**Crystals of four elements compared by band gaps**

Below are 10 crystals of four elements. Their band gaps were calculated using GLLB-SC as implemented in GPAW 26.7.0. Relaxation of the structures had been done with PBEsol ahead of these runs. Note on the columns: the mean atomic mass is taken from the formula, not calculated.

| crystal | band gap (eV) | mean atomic mass (u) |
|---|---|---|
| Mg4Te2SeS (Pm) | 4.2 | 57.9 |
| Cd6TeSe4S (Cm) | 1.2 | 95.8 |
| BaCdCl2F2 (R-3m) | 6.8 | 59.8 |
| MgPb3Te2Se2 (P3m1) | 1.6 | 132.4 |
| CaZrAl2O6 (R32) | 6.5 | 28.1 |
| BaSrBrN (P2/m) | 3.0 | 79.7 |
| Na2Ga2Te3Se (Fmm2) | 1.1 | 80.9 |
| BaGaGeH (P3m1) | 0.7 | 70.2 |
| Zr2HfTiO8 (P2) | 5.5 | 44.7 |
| Sr2ZrSnO6 (P4/m) | 6.1 | 48.1 |

BaCdCl2F2 has the largest band gap in the table (6.8 eV), and BaGaGeH the smallest band gap (0.7 eV). The mean atomic mass generally runs against the band gap: where one is larger, the other is usually lower.

Compare BaCdCl2F2 and Zr2HfTiO8: 6.8 eV against 5.5 eV for the band gap, but 59.8 u against 44.7 u for the mean atomic mass, so the mean atomic mass of BaCdCl2F2 is higher despite its larger band gap. Averaged over the 3 crystals that contain zirconium, the band gap is 6.0 eV. For the others it is 2.7 eV.